For 16 crystals of space group C2, the density, formation energy and mean nearest-neighbour distance were calculated with MACE-MPA-0 using MACE 0.3.16. The results are tabulated below.

\begin{tabular}{lrrr}
\hline
crystal & density (g/cm³) & formation energy (eV/atom) & mean nearest-neighbour distance (Å) \\
\hline
In5Sn & 7.0 & 0.01 & 3.342 \\
HfTiGa2As2 & 8.6 & -0.50 & 2.703 \\
AuSnAs & 8.2 & -0.08 & 2.595 \\
Ti3Al4W9 & 12.7 & -0.15 & 2.561 \\
Ti4Ni3Si3Ge2 & 5.8 & -0.41 & 2.463 \\
Li6HS2I & 2.1 & -1.03 & 2.218 \\
Ga3InB2P6 & 4.1 & -0.19 & 2.147 \\
Mg2Zn3CdO6 & 4.8 & -1.88 & 2.008 \\
MgZn5O6 & 5.0 & -1.77 & 1.997 \\
Ti2Cr6CN3 & 6.3 & -0.52 & 1.936 \\
Ti2SnO6 & 2.9 & -2.61 & 1.837 \\
LiAl4Cu3O8 & 3.8 & -2.23 & 1.817 \\
Na4SiCO6 & 2.4 & -2.02 & 1.742 \\
Mg3ZnSi4O12 & 3.2 & -2.83 & 1.714 \\
Li4SiCO6 & 2.1 & -2.15 & 1.620 \\
SnC3O8 & 4.0 & -1.15 & 1.421 \\
\hline
\end{tabular}

Crystals with a larger mean nearest-neighbour distance mostly had a higher formation energy as well. Against this tendency, the formation energy of Ti2SnO6 (-2.61 eV/atom) was lower than that of SnC3O8 (-1.15 eV/atom), even though Ti2SnO6 had the larger mean nearest-neighbour distance (1.837 Å against 1.421 Å). At the top of the range for formation energy stood In5Sn with 0.01 eV/atom, and at the bottom stood Mg3ZnSi4O12 with -2.83 eV/atom.